## Crystals with the cubic Laves structure: Grüneisen parameter, elastic constant C12 and elastic constant C11

Each of the 14 crystals with the cubic Laves structure below appears with its Grüneisen parameter, elastic constant C12 and elastic constant C11, computed with PET-OMAD-S in UPET.

\begin{tabular}{lrrr}
\hline
crystal & Grüneisen parameter at 300 K & C12 (GPa) & C11 (GPa) \\
\hline
MgCu2 & 1.698 & 72.5 & 139 \\
KBi2 & 1.986 & 24.1 & 43 \\
YRh2 & 1.956 & 127.5 & 232 \\
SrRh2 & 2.079 & 100.4 & 176 \\
HfNi2 & 1.971 & 130.4 & 259 \\
ScAl2 & 1.144 & 36.3 & 168 \\
BaPt2 & 2.093 & 89.4 & 162 \\
LiPt2 & 1.199 & 119.3 & 231 \\
LaAl2 & 1.245 & 31.2 & 122 \\
LuNi2 & 1.758 & 103.8 & 192 \\
YAl2 & 1.386 & 33.7 & 156 \\
HfW2 & 1.290 & 167.2 & 309 \\
LaIr2 & 2.174 & 146.9 & 229 \\
Au2Bi & 3.529 & 106.3 & 147 \\
\hline
\end{tabular}

No clear connection between elastic constant C12 and Grüneisen parameter appears in these data. The Grüneisen parameter ranges from 1.144 for ScAl2 to 3.529 for Au2Bi. Down one group of the periodic table, the Grüneisen parameter does not change in one direction throughout: ScAl2 1.144, YAl2 1.386, LaAl2 1.245. A mean Grüneisen parameter of 1.258 holds for the 3 crystals that contain aluminium, against 1.976 for all others.